The table lists the formation energies of 11 crystals that contain gallium, calculated with PBE in GPAW. The mean atomic mass follows directly from each formula and is not a calculated quantity.

\begin{tabular}{lrrr}
\hline
crystal & structure & formation energy (eV/atom) & mean atomic mass (u) \\
\hline
Al2Ga2Pd7 & P-6m2 & -0.61 & 85.30 \\
CeGa6Pd & P4/mmm & -0.48 & 83.11 \\
AlGaIn2Se6 & P-6m2 & -0.47 & 80.02 \\
Al5GaInAs7 & Cm & -0.42 & 60.28 \\
Zr4GaIn & P-6m2 & -0.34 & 91.57 \\
AlGa3P2N2 & P3m1 & -0.29 & 40.76 \\
Ga3In2Sb2As3 & Cm & -0.23 & 90.71 \\
Ga3InTe4 & I-42m & -0.23 & 104.30 \\
GaInSb2 & Ima2 & -0.14 & 107.02 \\
AlGa2InSb4 & P3m1 & -0.13 & 96.04 \\
GaOs3 & P6\_3/mmc & 0.38 & 160.10 \\
\hline
\end{tabular}

Of all entries, GaOs3 has the highest formation energy, at 0.38 eV/atom. Al2Ga2Pd7 has the lowest, at -0.61 eV/atom. Where the mean atomic mass is higher, the formation energy is mostly higher too. Al2Ga2Pd7 and AlGa3P2N2 depart from this. Al2Ga2Pd7 has the higher mean atomic mass (85.30 u against 40.76 u), yet its formation energy is lower (-0.61 eV/atom against -0.29 eV/atom).